## Computed surface energy, electron affinity and mean nearest-neighbour distance of films that contain carbon

The following 9 films that contain carbon were calculated with PBEsol in GPAW, and the table reports their surface energy, electron affinity and mean nearest-neighbour distance.

| crystal | crystal structure | film | surface energy (J/m²) | electron affinity (eV) | mean nearest-neighbour distance (Å) |
|---|---|---|---|---|---|
| Si2GeC(11-20) | P6_3mc | 8.6 Å | 0.378 | 4.3 | 2.01 |
| Sc2CS(11-20) | P3m1 | 5.6 Å | 0.962 | 2.5 | 2.15 |
| Al6SeC3S2(10-10) | P31m | 10.4 Å | 1.148 | 3.3 | 2.02 |
| HfSiC2(11-20) | R3m | 4.9 Å | 1.940 | 3.7 | 1.93 |
| TiC(110) | zinc blende | 11.6 Å | 2.060 | 3.4 | 1.99 |
| Ti2C(001) | Fd-3m | 4.3 Å | 2.086 | 3.8 | 2.08 |
| HfC(110) | zinc blende | 7.1 Å | 2.140 | 3.1 | 2.10 |
| WSiC2(11-20) | R3m | 6.2 Å | 2.206 | 4.7 | 1.88 |
| TiSiC2(11-20) | P3m1 | 4.9 Å | 2.230 | 3.9 | 1.87 |

The electron affinities range from 2.5 eV for Sc2CS(11-20) to 4.7 eV for WSiC2(11-20). There is a general tendency for the electron affinity to decrease as the mean nearest-neighbour distance increases, with some departures from it. The trend does not hold for Si2GeC(11-20) and HfSiC2(11-20). Although the mean nearest-neighbour distance of Si2GeC(11-20) is larger (2.01 Å compared with 1.93 Å), its electron affinity of 4.3 eV is larger than the 3.7 eV of HfSiC2(11-20). Likewise, Ti2C(001) has a larger mean nearest-neighbour distance than TiC(110) (2.08 Å and 1.99 Å, respectively), but a larger electron affinity (3.8 eV and 3.4 eV). Of the crystals in the table, 4 contain silicon. Their mean electron affinity is 4.2 eV, while that of the rest is 3.2 eV. Although their mean nearest-neighbour distances are almost equal, at 2.01 Å and 2.02 Å, Si2GeC(11-20) and Al6SeC3S2(10-10) differ markedly in electron affinity: 4.3 eV against 3.3 eV.